## Longitudinal speed of sound, Debye temperature, density and Poisson's ratio in a set of crystals that contain selenium

This table presents the longitudinal speed of sound, Debye temperature, density and Poisson's ratio of 14 crystals that contain selenium. The values were computed with PET-OMAD-S using UPET 0.3.1.

```
crystal       structure  longitudinal speed of sound (km/s)  elastic Debye temperature (K)  density (g/cm³)  Poisson's ratio
AuSbTeSe            R3m                                 3.4                          183.1             9.00            0.367
CdPb2Se3          P-3m1                                 3.2                          180.2             8.05            0.331
WSnSe4             Imma                                 2.9                          184.8             6.83            0.262
Cu2HgPbSeS3          Cc                                 3.5                          185.6             6.60            0.379
CaPbSe2          P4/mmm                                 3.6                          225.9             6.22            0.269
NaBiSe2            R-3m                                 3.2                          207.3             6.13            0.251
Cd10Te8SeS           Pm                                 3.3                          165.3             5.75            0.347
Sc4Te3Se3            C2                                 3.2                          197.9             5.25            0.285
ZnBe2Cd3Se5S       P3m1                                 4.2                          246.9             5.17            0.332
Sc4Se3N           Pm-3m                                 6.0                          436.5             5.07            0.257
Zn4TeSeS2         I-42m                                 4.5                          285.9             5.02            0.302
ZnCd5SeS5          P3m1                                 4.1                          221.0             4.93            0.363
Mg2Cd2SeS3           Cm                                 4.5                          231.8             3.80            0.373
Li3PSe2S2         P-42m                                 4.1                          238.0             2.74            0.351
```

The extremes of the density in this set are AuSbTeSe, at 9.00 g/cm³, and Li3PSe2S2, at 2.74 g/cm³, the former being the highest and the latter the lowest. A higher Debye temperature is usually accompanied by a lower density in this table. Not every pair follows the trend. WSnSe4, whose Debye temperature is higher than that of Cd10Te8SeS (184.8 K versus 165.3 K), has a density of 6.83 g/cm³, which is higher than the 5.75 g/cm³ found for Cd10Te8SeS. A further counterexample is provided by CaPbSe2 and Sc4Te3Se3. Although the Debye temperature of CaPbSe2 is higher (225.9 K against 197.9 K), its density is higher, at 6.22 g/cm³ as opposed to 5.25 g/cm³ for Sc4Te3Se3.